# Point defects in crystals that contain indium: calculated distance to the site's neighbours and change in volume per atom

Listed below are 8 point defects in crystals that contain indium together with their distance to the site's neighbours and change in volume per atom. These values were obtained from calculations with MACE-MPA-0 performed in MACE 0.3.16.

| crystal | crystal structure | defect | mean distance to neighbours (Å) | change in volume (%) |
|---|---|---|---|---|
| AlInAsP | Pmm2 | 12.5% S, −1.5% biaxial strain in the (001) plane | 2.577 | -0.1 |
| Ga2In6As7P | Pm | Si-doped, cell of 32 atoms | 2.443 | -0.5 |
| Al2GaIn2P5 | R3m | Sb-doped, cell of 30 atoms | 2.639 | 2.2 |
| InGaZnO4 | R3m | 25% N | 2.217 | 2.5 |
| GaIn3As4 | Amm2 | Ge-doped, cell of 32 atoms | 2.622 | 0.1 |
| YIn3N4 | Pm-3m | 12.5% C | 2.388 | 1.5 |
| AlIn3As4 | P-43m | Zn-doped, cell of 32 atoms | 2.511 | 0.4 |
| CuInS2 | I-42d | Sb-doped, cell of 32 atoms | 2.677 | 1.3 |

The change in volume per atom was largest for InGaZnO4 with 25% N, at 2.5 %, and smallest for Si-doped Ga2In6As7P, at -0.5 %. Within this set of crystals, the distance to the site's neighbours and the change in volume per atom showed no clear connection.

Separating the 4 crystals that contain arsenic from the others gave a mean change in volume per atom of 0.0 % for the former and 1.9 % for the latter. Although the distance to the site's neighbours of Sb-doped Al2GaIn2P5, 2.639 Å, was close to that of Ge-doped GaIn3As4, 2.622 Å, their change in volume per atom differed markedly, at 2.2 % and 0.1 %.